### Calculated change in volume per atom, distance to the site's neighbours and substitution energy of ruthenium-doped crystals

For 8 ruthenium-doped crystals, the change in volume per atom, distance to the site's neighbours and substitution energy were calculated with PET-OMAD-S using UPET 0.3.1, and the results are collected below.

| crystal | crystal structure | defect | change in volume (%) | mean distance to neighbours (Å) | substitution energy (eV) |
|---|---|---|---|---|---|
| LuOs3B2 | P6/mmm | Ru-doped, cell of 36 atoms | -0.140 | 2.1646 | -0.39 |
| InP | wurtzite | Ru-doped, cell of 48 atoms | -1.290 | 2.2641 | 1.62 |
| AgOsS3 | R3c | Ru-doped, cell of 30 atoms | -0.138 | 2.3761 | -0.48 |
| MoP2 | Cmc2_1 | Ru-doped, cell of 36 atoms | -0.296 | 2.4735 | 0.85 |
| IrGe4 | P3_121 | Ru-doped, cell of 30 atoms | -0.224 | 2.5151 | 0.31 |
| NiPtIr2Si4 | Pm | Ru-doped, cell of 32 atoms | -0.395 | 2.5931 | 0.29 |
| Ir | fcc | Ru-doped, cell of 27 atoms | -0.184 | 2.6924 | -0.11 |
| Rh2IrSn | I4/mmm | Ru-doped, cell of 32 atoms | -0.137 | 2.7576 | 0.07 |

The distance to the site's neighbours is largest for Ru-doped Rh2IrSn, at 2.7576 Å, and smallest for Ru-doped LuOs3B2, at 2.1646 Å. Within these crystals, the change in volume per atom gives little guide to the distance to the site's neighbours. Averaged over the 4 crystals that contain iridium, the distance to the site's neighbours is 2.6395 Å, against 2.3196 Å for the rest. All defects are treated as neutral. Their energies are given for exchange of atoms with the pure elements.